Crystals with the half-Heusler structure: density and lattice parameter a

The table below gives calculated density and lattice parameter a for 9 crystals with the half-Heusler structure, obtained with SevenNet-0 as implemented in SevenNet. The column giving mean atomic mass is obtained from each formula and is not an outcome of the calculations.

```
crystal  density (g/cm³)  mean atomic mass (u)  a (Å)
YNiSb              6.941                  89.8  6.364
LiMgBi             5.528                  80.1  6.609
NbNiSi             6.575                  59.9  5.662
YPdBi              8.773                 134.8  6.739
AlInHg             7.399                 114.1  6.749
KInPt              6.922                 116.3  6.945
AlCuAg             6.288                  66.1  5.940
NaLiO              2.188                  15.3  5.185
NaInO              4.463                  51.3  6.117
```

Crystals with a higher density generally also have a higher mean atomic mass, although the pattern is not without exceptions. One counter-example is NbNiSi, whose density of 6.575 g/cm³ is higher than the 5.528 g/cm³ of LiMgBi. Even so, its mean atomic mass is lower, at 59.9 u compared with 80.1 u. A larger volume per atom explains why LiMgBi is less dense than NbNiSi despite its heavier atoms. The values are 24.1 Å³ for LiMgBi and 15.1 Å³ for NbNiSi. The highest density in the table belongs to YPdBi (8.773 g/cm³), and the lowest to NaLiO (2.188 g/cm³).